Data brief: surface energy, mean nearest-neighbour distance and work function of films with (110) faces

Calculated values of surface energy, mean nearest-neighbour distance and work function are given for 9 films with (110) faces. The calculations used vdW-DF-cx in SIESTA.

| crystal | crystal structure | film | surface energy (J/m²) | mean nearest-neighbour distance (Å) | work function (eV) |
|---|---|---|---|---|---|
| Co3Ni(110) | P4/mmm | 5.2 Å | 3.378 | 2.417 | 4.48 |
| PtRu(110) | P4/mmm | 7.6 Å | 3.094 | 2.619 | 5.25 |
| V2MnCo(110) | P4/mmm | 4.0 Å | 3.016 | 2.308 | 4.32 |
| HfRu(110) | CsCl type | 9.1 Å | 2.799 | 2.716 | 4.13 |
| NiPt(110) | P4/mmm | 9.5 Å | 2.787 | 2.579 | 5.14 |
| MnNi(110) | CsCl type | 4.1 Å | 2.499 | 2.415 | 4.28 |
| YBi(110) | rock salt | 8.8 Å | 1.177 | 3.085 | 3.62 |
| Al(110) | fcc | 5.7 Å | 1.173 | 2.824 | 3.96 |
| Si2Sn(110) | I4/mmm | 11.8 Å | 0.790 | 2.662 | 4.16 |

On the whole, the surface energy rises with the work function. For NiPt(110) and V2MnCo(110) the order is different: NiPt(110) has the larger work function (5.14 eV versus 4.32 eV), while its surface energy (2.787 J/m²) is lower than that of V2MnCo(110) (3.016 J/m²).

MnNi(110) and HfRu(110) also run against the tendency. The work function of MnNi(110) is larger (4.28 eV versus 4.13 eV), but its surface energy is lower than that of HfRu(110) (2.499 J/m² versus 2.799 J/m²). Co3Ni(110) has the highest surface energy (3.378 J/m²), while Si2Sn(110) has the lowest surface energy (0.790 J/m²).